**On the surface energy, density of states near the Fermi level and work function of films with (0001) faces**

The surface energy, density of states near the Fermi level and work function of 13 films with (0001) faces were calculated with r2SCAN by means of the unnamed code. The values are reported in the table below.

\begin{tabular}{lrrrrr}
\hline
crystal & crystal structure & film & surface energy (J/m²) & DOS within 0.2 eV of the Fermi level (states/eV per atom) & work function (eV) \\
\hline
Co(0001) & hcp & 17.9 Å & 2.239 & 0.689 & 4.98 \\
Ni(0001) & R-3m & 12.0 Å & 2.008 & 1.005 & 4.87 \\
Cu(0001) & hcp & 10.3 Å & 1.597 & 0.339 & 4.85 \\
Ru3Mo(0001) & P6\_3/mmc & 6.4 Å & 2.678 & 1.137 & 4.84 \\
Cu3Ge(0001) & P6\_3/mmc & 12.5 Å & 1.040 & 0.285 & 4.73 \\
Al4CoIr2(0001) & R-3m & 19.9 Å & 1.620 & 0.502 & 4.53 \\
Cu3Sn(0001) & P6\_3/mmc & 8.5 Å & 1.033 & 0.270 & 4.51 \\
Ti(0001) & hcp & 6.9 Å & 2.259 & 2.082 & 4.51 \\
TaGe2(0001) & P6\_222 & 13.5 Å & 1.858 & 0.562 & 4.44 \\
InAuSn(0001) & R-3m & 15.3 Å & 0.409 & 0.400 & 4.27 \\
Pt2Bi3Sb(0001) & R-3 & 11.9 Å & 1.007 & 0.565 & 4.22 \\
BaMo3Te3(0001) & P6\_3/m & 11.4 Å & 0.760 & 0.485 & 3.27 \\
Ti2O3(0001) & R-3c & 4.7 Å & 1.309 & 0.656 & 3.06 \\
\hline
\end{tabular}

The highest density of states near the Fermi level in the table is found for Ti(0001) (2.082 states/eV per atom), and the lowest density of states near the Fermi level for Cu3Sn(0001) (0.270 states/eV per atom). Crystals with a higher surface energy tend to have a higher density of states near the Fermi level as well. An exception is provided by Cu(0001) and Pt2Bi3Sb(0001). The surface energy is higher for Cu(0001), at 1.597 J/m² compared with 1.007 J/m², yet the density of states near the Fermi level of Cu(0001) is lower, at 0.339 states/eV per atom compared with 0.565 states/eV per atom. The crystals Co(0001) and Ti(0001) have nearly the same surface energy (2.239 J/m² and 2.259 J/m²), yet their densities of states near the Fermi level differ clearly (0.689 states/eV per atom and 2.082 states/eV per atom). Of the crystals listed, 3 contain copper. Their mean density of states near the Fermi level is 0.298 states/eV per atom, against 0.808 states/eV per atom for the others.